### Computed band gaps of crystals that contain aluminium

Using the unnamed code and HSEsol, we determined the band gaps of 10 crystals that contain aluminium. The table summarizes these results. The calculations were carried out on structures relaxed with PBEsol. The mean atomic mass was not a result of the calculations but followed from the chemical formula.

\begin{tabular}{lrrr}
\hline
crystal & structure & mean atomic mass (u) & band gap (eV) \\
\hline
Sc4AlGaIn4N10 & Pm & 44 & 2.9 \\
AlCuTe2 & I-42d & 86 & 2.2 \\
LaAlO3 & P3m1 & 43 & 3.8 \\
Sr2AlFeO6 & P4/mmm & 35 & 0.0 \\
Al3In2As5 & Imm2 & 69 & 1.5 \\
MnAlBi2O6 & R3 & 60 & 0.0 \\
AlGa2Sb2As & P3m1 & 81 & 0.8 \\
AlGa2SbP2 & Imm2 & 58 & 1.4 \\
AlFe3 & Fm-3m & 49 & 0.0 \\
Sc3AlN4 & R-3m & 27 & 1.2 \\
\hline
\end{tabular}

The values gave no indication of a clear link between the mean atomic mass and the band gap.